Crystals of three elements: volume per atom and band gap

We calculated the volume per atom and band gap of 13 crystals of three elements with PBEsol, using the unnamed plane-wave code. The results are shown in the table below. We should keep in mind that the mean atomic mass is not a calculated result. It is simply read off from the formula.

```
crystal,structure,mean atomic mass (u),volume per atom (Å³),band gap (eV)
AgInTe2,I-42d,119.47,33.02,0.1
In5AgSe8,P-42m,93.84,27.81,0.0
Ga8Sb5P3,I-4m2,78.72,25.16,0.0
Ga8Sb5P3,R3m,78.72,25.22,0.0
SnSeS,P3m1,76.58,24.59,0.8
YRu3Si2,P6/mmm,74.71,15.72,0.0
Y2AsN,P4/mmm,66.69,19.36,0.0
AgNbO3,cubic perovskite,49.75,12.33,1.4
VZn2N3,Cmc2_1,37.29,11.33,1.2
InHO2,Pmn2_1,36.96,9.94,2.0
Sc7VN8,Fm-3m,29.86,10.68,0.0
ScAlN2,I4_1/amd,24.99,9.87,0.9
ScAl3N4,P-43m,22.74,11.38,3.2
```

Comparing any two crystals in the table, the one with the larger volume per atom will usually have the higher mean atomic mass too. This is a general pattern rather than a rule without exceptions. One exception is given by ScAl3N4 and InHO2, with values of volume per atom of 11.38 Å³ and 9.94 Å³ and values of mean atomic mass of 22.74 u and 36.96 u. Here the crystal with the larger volume per atom, ScAl3N4, has the lower mean atomic mass. The volume per atom spans a range from 9.87 Å³ for ScAlN2 up to 33.02 Å³ for AgInTe2. These are the smallest and largest values in the table. It helps to compare groups. Among the 3 crystals that contain scandium, the volume per atom averages 10.64 Å³, whereas the remaining crystals average 20.45 Å³.